### Point defects in crystals that contain aluminium: calculated distance to the site's neighbours and change in volume per atom

The table below lists the distance to the site's neighbours and change in volume per atom of 12 point defects in crystals that contain aluminium. All values were calculated with PET-MAD-S 1.6 in UPET.

```
crystal     crystal structure                                                                 defect  mean distance to neighbours (Å)  change in volume (%)
Ti3AlC                  Pm-3m                                             Cd-doped, cell of 35 atoms                           2.9967                  0.39
Al3Pd2                   C2/m  Ag-doped, −1.5% biaxial strain in the (11-20) plane, cell of 30 atoms                           2.7156                  0.48
BaAl4                  I4/mmm                                             Si-doped, cell of 25 atoms                           2.6424                 -1.15
AlIn3As3P                P3m1                                             Sn-doped, cell of 32 atoms                           2.5843                  0.26
AlNi                CsCl type                                             Mg-doped, cell of 32 atoms                           2.5392                  0.82
Sr3AlAs3                 Cmce                                             Ga-doped, cell of 28 atoms                           2.5030                 -0.02
AlGaBiSb                 P3m1                      25% Si, +0.75% biaxial strain in the (0001) plane                           2.4979                 -2.23
Sc2AlIn3N6               P3m1                                                               11.1% Hg                           2.4281                  0.82
AlB2                   P6/mmm                                             Cu-doped, cell of 24 atoms                           2.3787                 -0.20
Sc2AlIn2N5               Imm2                                                                  20% O                           2.3535                  3.57
AlBAs2             I2_12_12_1                                             Te-doped, cell of 32 atoms                           2.3493                  1.84
Hf5Al2C3                 R-3m                                                               6.67% Ta                           2.2969                 -0.78
```

Knowing the distance to the site's neighbours of a crystal in this table does not allow a reliable guess at its change in volume per atom.